How point defects in crystals that contain zinc compare in gap between filled and empty levels and defect formation energy

For 13 point defects in crystals that contain zinc, we calculated the gap between filled and empty levels and defect formation energy with PBE, using VASP 6.6.1, and gathered the results in the table.

```
crystal,crystal structure,defect,gap between filled and empty levels (eV),defect formation energy (eV)
MgZnSiGeO6,R3,"Ge vacancy, cell of 39 atoms",0.0,9.481
ZnAl6SiN8,Pm,"Al interstitial, cell of 33 atoms",0.0,7.166
ZnSnO3,R-3,"Zn vacancy, cell of 39 atoms",0.0,5.943
Zn2SiO4,I-42d,"Cu interstitial, cell of 29 atoms",0.0,3.877
Zn5Se4S,R3m,"Zn vacancy (site 5 of 5), cell of 29 atoms",0.0,3.149
Zn3CS,R32,"S vacancy, cell of 29 atoms",1.0,2.912
Zn2TeSe,P3m1,"Zn vacancy (next to 4 Se), cell of 31 atoms",0.0,2.617
ZnCdSeS,Cm,"Zn interstitial, cell of 37 atoms",0.1,1.911
Zn2GeSnN4,Pc,"N vacancy (site 1 of 4), cell of 31 atoms",0.0,1.812
ZnGeP2,I-42d,"Zn-on-P antisite, cell of 32 atoms",0.0,1.794
Cu2ZnSnS4,I-42m,"S vacancy, cell of 31 atoms",0.1,1.398
Cu2ZnSnSe4,I-4,"Cu vacancy (site 1 of 2), cell of 31 atoms",0.0,0.507
HfZnSb2,R3m,"Hf interstitial, cell of 29 atoms",0.0,-2.500
```

In this set, the defect formation energy does not follow the gap between filled and empty levels in any obvious way. On average, the defect formation energy is 6.841 eV for the 3 crystals that contain silicon and 1.954 eV for the others. No crystal in the table exceeds the defect formation energy of the Ge vacancy in MgZnSiGeO6, at 9.481 eV, and none falls below that of the Hf interstitial in HfZnSb2, at −2.500 eV. All defects are taken as neutral. Their energies assume that atoms are exchanged with the pure elements.